### Crystals of three elements: net spin moments per atom

Below are calculated net spin moments per atom for 19 crystals of three elements. Method: PBE, program: GPAW 26.7.0. No calculation is behind the mean atomic mass. It is read off the formula.

| crystal | structure | net moment per atom (μB) | mean atomic mass (u) |
|---|---|---|---|
| MnCoPd | P3m1 | 1.76 | 73.4 |
| Mn3SnN | R-3m | 0.00 | 59.5 |
| CrMoS6 | Fm-3m | 0.16 | 42.5 |
| RbVF3 | P6_3/mmc | 0.60 | 38.7 |
| Al2CoCu | P4mm | 0.15 | 44.1 |
| FeNiP | Pm | 0.37 | 48.5 |
| FeNi2Ir | Pmm2 | 1.06 | 91.4 |
| CrPbO3 | cubic perovskite | 0.40 | 61.4 |
| MnFeAs | P-62m | 1.48 | 61.9 |
| Co3Sn2S2 | R-3m | 0.14 | 68.3 |
| NbVO4 | I-4m2 | 0.31 | 34.6 |
| MgTiCu2 | P4/mmm | 0.12 | 49.8 |
| Zn2CrFe | P4/mmm | 0.00 | 59.7 |
| Fe2Co3Au3 | Pmmm | 1.37 | 109.9 |
| AlFe2Mo | Heusler | 0.21 | 58.7 |
| Mn3O2F4 | Pmn2_1 | 1.44 | 30.3 |
| HfVS4 | Pc | 0.17 | 59.6 |
| Hf2Co21B6 | Fm-3m | 0.68 | 57.2 |
| NiAs2O6 | P-31m | 0.22 | 33.8 |

The mean atomic mass hardly differs between CrPbO3 (61.4 u) and MnFeAs (61.9 u), yet the net spin moment per atom does: 0.40 μB against 1.48 μB. Sorting by mean atomic mass tells little about net spin moment per atom. The two look unrelated in this set. Mean net spin moment per atom: 1.17 μB for the 4 crystals that contain manganese, 0.40 μB for all others.